### Computed maximum gap near the Fermi level and change in volume per atom for point defects in crystals that contain tellurium

The following table gives calculated values for 17 point defects in crystals that contain tellurium. The maximum gap near the Fermi level and change in volume per atom were computed with r2SCAN, and all runs were performed with VASP.

```json
[
  {"crystal": "MgTe", "crystal structure": "R3m", "defect": "S-doped, cell of 24 atoms", "max. gap near the Fermi level (eV)": 2.84, "change in volume (%)": -3.265},
  {"crystal": "Mg2Cd3Te5", "crystal structure": "R3m", "defect": "Li-doped, cell of 30 atoms", "max. gap near the Fermi level (eV)": 1.65, "change in volume (%)": -0.789},
  {"crystal": "MgCdTe2", "crystal structure": "P3m1", "defect": "Bi-doped, cell of 36 atoms", "max. gap near the Fermi level (eV)": 1.29, "change in volume (%)": 0.369},
  {"crystal": "Zn2TeS", "crystal structure": "P3m1", "defect": "6.25% Al", "max. gap near the Fermi level (eV)": 1.08, "change in volume (%)": 1.261},
  {"crystal": "ZnTe", "crystal structure": "R3m", "defect": "25% Cl, +2% biaxial strain in the (111) plane", "max. gap near the Fermi level (eV)": 1.04, "change in volume (%)": -1.694},
  {"crystal": "PbTe", "crystal structure": "rock salt", "defect": "Ag-doped, cell of 32 atoms", "max. gap near the Fermi level (eV)": 0.98, "change in volume (%)": -2.182},
  {"crystal": "Cd4TeSe2S", "crystal structure": "Pmm2", "defect": "25% P", "max. gap near the Fermi level (eV)": 0.87, "change in volume (%)": -1.767},
  {"crystal": "Pb2TeS", "crystal structure": "R-3m", "defect": "14.3% As", "max. gap near the Fermi level (eV)": 0.82, "change in volume (%)": -1.830},
  {"crystal": "GaTlTe2", "crystal structure": "I4/mcm", "defect": "Cd-doped, cell of 32 atoms", "max. gap near the Fermi level (eV)": 0.71, "change in volume (%)": -0.789},
  {"crystal": "Cd2TeSe", "crystal structure": "R3m", "defect": "Br-doped, cell of 28 atoms", "max. gap near the Fermi level (eV)": 0.64, "change in volume (%)": 2.347},
  {"crystal": "GeSnTeS", "crystal structure": "R3m", "defect": "Se-doped, cell of 28 atoms", "max. gap near the Fermi level (eV)": 0.58, "change in volume (%)": -0.947},
  {"crystal": "GaAgTe2", "crystal structure": "I-42d", "defect": "25% Hg", "max. gap near the Fermi level (eV)": 0.54, "change in volume (%)": 1.962},
  {"crystal": "VAg3Te4", "crystal structure": "P-43m", "defect": "25% Bi", "max. gap near the Fermi level (eV)": 0.49, "change in volume (%)": -1.051},
  {"crystal": "MgHg3Te4", "crystal structure": "I-42m", "defect": "Cd-doped, cell of 32 atoms", "max. gap near the Fermi level (eV)": 0.44, "change in volume (%)": -0.062},
  {"crystal": "Sb4Te5Se", "crystal structure": "Cm", "defect": "25% Si", "max. gap near the Fermi level (eV)": 0.41, "change in volume (%)": -4.924},
  {"crystal": "SnPbTeS", "crystal structure": "R3m", "defect": "Bi-doped, cell of 28 atoms", "max. gap near the Fermi level (eV)": 0.37, "change in volume (%)": -0.287},
  {"crystal": "Hf2Sn2TeS7", "crystal structure": "Cm", "defect": "Sc-doped, cell of 24 atoms", "max. gap near the Fermi level (eV)": 0.22, "change in volume (%)": -0.235}
]
```

The values of change in volume per atom and maximum gap near the Fermi level do not appear to be related in any systematic way here. Of the crystals in the table, S-doped MgTe has the largest maximum gap near the Fermi level, at 2.84 eV, and Sc-doped Hf2Sn2TeS7 the smallest, at 0.22 eV. The 4 crystals that contain magnesium have a mean maximum gap near the Fermi level of 1.55 eV, compared with 0.67 eV for the others.